**Crystals of space group C2/m: density, density of states near the Fermi level and mean nearest-neighbour distance**

For 10 crystals of space group C2/m, the table gives the density, density of states near the Fermi level and mean nearest-neighbour distance. These are calculated values, obtained with PBEsol in VASP. The mean atomic mass in the table is taken from the formula, not from the calculations.

```
crystal,density (g/cm³),DOS within 0.2 eV of the Fermi level (states/eV per atom),mean atomic mass (u),mean nearest-neighbour distance (Å)
GeSiC2,4.652,0.159,31,1.779
AlGa2Sb3,6.500,0.348,89,2.835
Al2CoRh,6.945,0.773,54,2.493
AlCo2Ni,7.701,1.299,51,2.434
PtGe3Te2Se2,7.813,0.435,103,2.712
NbVGa6,7.851,0.226,70,2.619
Zr2Ti2CoPt,8.916,0.952,89,2.672
TaPt2Te2Se4,8.960,0.691,127,2.581
NbPt2Te6,9.027,0.588,139,2.709
Hf2WMoN4,13.470,0.242,87,2.201
```

The mean nearest-neighbour distance spans a range from 1.779 Å for GeSiC2 up to 2.835 Å for AlGa2Sb3, which mark the smallest and largest values in the set. The mean atomic mass mostly follows the mean nearest-neighbour distance. Crystals whose mean nearest-neighbour distance is larger generally show a higher mean atomic mass.

Compare AlGa2Sb3 with TaPt2Te2Se4. The mean nearest-neighbour distance is 2.835 Å for AlGa2Sb3 and 2.581 Å for TaPt2Te2Se4, so AlGa2Sb3 has the larger mean nearest-neighbour distance. Even so, its mean atomic mass is lower: 89 u against 127 u. Although the mean nearest-neighbour distance of Zr2Ti2CoPt (2.672 Å) nearly matches that of NbPt2Te6 (2.709 Å), the mean atomic mass of Zr2Ti2CoPt is 89 u, well away from the 139 u of NbPt2Te6. A word of caution: whether all of these crystals can be made is not something these calculations show. Some of them have never left the paper.